**Maximum shift of a host atom, defect formation energy and maximum atomic spin moment of point defects in crystals that contain iron**

This table gives 20 point defects in crystals that contain iron and their maximum shift of a host atom, defect formation energy and maximum atomic spin moment. All values come from PBE calculations run in the unnamed plane-wave code.

```
crystal	crystal structure	defect	max. shift of a host atom (Å)	defect formation energy (eV)	max. spin moment of an atom (μB)
Ba2NbFeO6	Amm2	Nb interstitial, cell of 31 atoms	2.96	0.3	3.213
Ba4FeNiO8	Pc	O vacancy (site 4 of 8), cell of 27 atoms	0.74	1.2	2.518
Hf2FeCuO6	R3	O vacancy (3-fold site), cell of 39 atoms	0.60	4.4	3.656
NaFeF3	Cmcm	H interstitial, cell of 31 atoms	0.51	1.5	3.356
FeSb3	Im-3	Fe-on-Sb antisite, cell of 32 atoms	0.35	2.4	2.558
FeNiPt	Cm	C interstitial, cell of 37 atoms	0.15	0.8	2.938
Fe3CoB2	Fmm2	Fe vacancy (next to 4 B, 4 Co and 7 Fe), cell of 35 atoms	0.15	1.9	2.208
Mn3Fe3Ge2	Amm2	C interstitial, cell of 33 atoms	0.14	0.1	2.031
Fe8CN	Fm-3m	N vacancy, cell of 39 atoms	0.07	0.8	3.011
FeHgPt2	P4/mmm	Fe vacancy, cell of 31 atoms	0.07	1.6	3.131
Fe2CoNiB4	Pm	Co vacancy, cell of 31 atoms	0.07	1.8	0.871
MnFe2Ge	R-3m	Mn vacancy, cell of 31 atoms	0.07	1.5	2.522
Fe2CoNi5	Pmmm	Ni vacancy (site 4 of 4), cell of 31 atoms	0.05	1.9	2.868
Fe2Ni3	R-3m	Fe vacancy, cell of 34 atoms	0.05	1.7	2.627
FeCu2GeS4	I-42m	Fe-on-Ge antisite, cell of 32 atoms	0.04	0.6	2.993
Fe3CoNi3Pt5	P2/m	Ni vacancy (next to 1 Co, 4 Fe and 7 Pt), cell of 23 atoms	0.04	1.5	3.192
FeCo	R-3m	Fe-on-Co antisite, cell of 32 atoms	0.02	0.3	2.636
MnFe7N2	P4/mmm	Mn vacancy, cell of 39 atoms	0.02	1.3	3.618
FeCoNi	P3m1	Co-on-Fe antisite, cell of 27 atoms	0.01	-0.1	2.555
Fe4Co	I4/m	Fe-on-Co antisite, cell of 25 atoms	0.01	0.2	2.532
```

The maximum atomic spin moment of the O vacancy in Hf2FeCuO6 is 3.656 μB. This is the largest value in the table. The maximum atomic spin moment of the Co vacancy in Fe2CoNiB4 is the smallest, at 0.871 μB. Knowing the maximum atomic spin moment of a crystal in this table says little about its defect formation energy. The O vacancy in Hf2FeCuO6 and the Mn vacancy in MnFe7N2 show how the defect formation energy can differ at a similar maximum atomic spin moment. The maximum atomic spin moment is 3.656 μB and 3.618 μB. The defect formation energy is 4.4 eV and 1.3 eV.

The defects are neutral. Their energies are for atoms exchanged with the pure elements.